### Crystals that contain scandium and their calculated band gaps

We computed the band gaps of 7 crystals that contain scandium with HSEsol in VASP. The values are listed below. Before these calculations, the structures were relaxed with a different method, PBE. Unlike the other columns, the mean atomic mass does not come from the calculations but simply from the formula.

| crystal | structure | mean atomic mass (u) | band gap (eV) |
|---|---|---|---|
| ScAlN2 | I4_1/amd | 25.0 | 2.062 |
| ScAlN2 | P4/mmm | 25.0 | 1.783 |
| ScAlN2 | R-3m | 25.0 | 1.884 |
| ScAsO4 | I4_1/amd | 30.6 | 5.516 |
| ScGaO3 | C2/m | 32.5 | 4.983 |
| ScAlInN3 | Cm | 38.1 | 2.858 |
| ScTaPb2S6 | C2/m | 83.3 | 1.199 |

- The band gap is largest for ScAsO4 (5.516 eV) and smallest for ScTaPb2S6 (1.199 eV).
- We find no clear connection between the mean atomic mass and the band gap for these crystals.
- For the 4 crystals that contain aluminium, the mean band gap comes to 2.147 eV. The other crystals give a mean of 3.899 eV.